### Calculated gap between filled and empty levels, maximum shift of a host atom, defect formation energy and maximum atomic spin moment of point defects in crystals that contain zinc

Below are 6 point defects in crystals that contain zinc. For each one the gap between filled and empty levels, maximum shift of a host atom, defect formation energy and maximum atomic spin moment were calculated with PBEsol, using the unnamed plane-wave code.

```
crystal       crystal structure                                      defect  gap between filled and empty levels (eV)  max. shift of a host atom (Å)  defect formation energy (eV)  max. spin moment of an atom (μB)
Mg2ZnCdO4                  P3m1                Zn vacancy, cell of 31 atoms                                       0.0                            0.2                           5.8                             0.353
MgZnO2                   P4/mmm            F interstitial, cell of 33 atoms                                       0.6                            0.9                           2.0                             0.554
ZnGeO3                      R-3         Zn-on-Ge antisite, cell of 40 atoms                                       0.2                            0.1                           4.3                             0.206
Mg3ZnSi4N8                   P1   N vacancy (site 2 of 8), cell of 31 atoms                                       0.1                            0.1                           5.3                             0.068
Sc2Zn2GaInO8                 Cm  Sc vacancy (site 1 of 2), cell of 27 atoms                                       0.0                            0.4                          12.0                             0.511
Zn3TeO6                      R3  Zn vacancy (site 3 of 3), cell of 39 atoms                                       0.0                            0.2                           5.4                             0.122
```

The maximum atomic spin moment and the maximum shift of a host atom mostly rise together. A crystal with a larger maximum atomic spin moment usually has a larger maximum shift of a host atom. Compare the Zn-on-Ge antisite in ZnGeO3 and the Zn vacancy in Zn3TeO6. The maximum atomic spin moment is larger for the Zn-on-Ge antisite in ZnGeO3, 0.206 μB against 0.122 μB. Still, the maximum shift of a host atom of the Zn-on-Ge antisite in ZnGeO3 is smaller, 0.1 Å against 0.2 Å.

The defect energies are for neutral defects. Atoms that are added or removed are exchanged with the pure elements.